Results for point defects in crystals that contain iodine: maximum gap near the Fermi level, maximum shift of a host atom and defect formation energy

In this round I calculated maximum gap near the Fermi level, maximum shift of a host atom and defect formation energy for 9 point defects in crystals that contain iodine using GPAW with PBEsol, and I list the values here.

| crystal | crystal structure | defect | max. gap near the Fermi level (eV) | max. shift of a host atom (Å) | defect formation energy (eV) |
|---|---|---|---|---|---|
| NaI | rock salt | Na vacancy, cell of 31 atoms | 3.6 | 0.055 | 3.653 |
| KICl2 | P2_1/c | Cl-on-I antisite (3-fold site), cell of 32 atoms | 2.1 | 0.283 | 0.487 |
| CsCaI2Br | Pmmm | Br-on-I antisite, cell of 30 atoms | 3.6 | 0.113 | −0.451 |
| MgScSe2I | I-4m2 | I vacancy, cell of 24 atoms | 1.7 | 0.217 | 3.065 |
| Cs2Ge2I3Br3 | Cm | Br interstitial, cell of 31 atoms | 0.9 | 1.088 | 0.287 |
| BaIF | P4/nmm | I interstitial, cell of 25 atoms | 0.8 | 1.475 | 2.791 |
| Cu4I3Cl | P-43m | Cl vacancy, cell of 31 atoms | 1.6 | 0.836 | 2.484 |
| BaSrPI | R3m | I interstitial, cell of 29 atoms | 0.7 | 3.772 | −0.029 |
| CsRbSnI6 | F-43m | Rb-on-Cs antisite, cell of 36 atoms | 1.9 | 0.020 | 0.281 |

I see a general tendency for a larger maximum gap near the Fermi level to go with a smaller maximum shift of a host atom. The trend fails for the Br-on-I antisite in CsCaI2Br and the Rb-on-Cs antisite in CsRbSnI6. The Br-on-I antisite in CsCaI2Br leads in maximum gap near the Fermi level, 3.6 eV to 1.9 eV, and yet its maximum shift of a host atom of 0.113 Å is larger than the 0.020 Å of the Rb-on-Cs antisite in CsRbSnI6. For the defects, which are neutral, I give energies for atoms exchanged with the pure elements.